This table holds calculated values of the band gaps for 10 crystals that contain oxygen, obtained with G0W0@PBEsol in VASP. A relaxation with r2SCAN provides the crystal structures used here. The mean atomic mass in the table is not a result of the calculations but follows from the formula.

<table>
<tr><th>crystal</th><th>mean atomic mass (u)</th><th>band gap (eV)</th></tr>
<tr><td>Zn5CdO6 (R32)</td><td>44.61</td><td>1.87</td></tr>
<tr><td>Ta3NbO10 (Cm)</td><td>56.84</td><td>3.22</td></tr>
<tr><td>TiO2 (I4_1/amd)</td><td>26.62</td><td>3.67</td></tr>
<tr><td>TiSi2GeO8 (P-1)</td><td>25.39</td><td>3.94</td></tr>
<tr><td>ScAlO3 (P4/mbm)</td><td>23.99</td><td>4.22</td></tr>
<tr><td>Zr2HfTiO8 (Cmm2)</td><td>44.73</td><td>4.30</td></tr>
<tr><td>HfO2 (rutile)</td><td>70.16</td><td>5.61</td></tr>
<tr><td>LaNbO4 (I4_1/a)</td><td>49.30</td><td>6.08</td></tr>
<tr><td>YAl3O6 (C2/m)</td><td>26.58</td><td>6.83</td></tr>
<tr><td>BPO4 (I-4)</td><td>17.63</td><td>10.61</td></tr>
</table>

The band gap is largest for BPO4, at 10.61 eV, and smallest for Zn5CdO6, at 1.87 eV. In this table, the band gap does not follow the mean atomic mass in any clear way.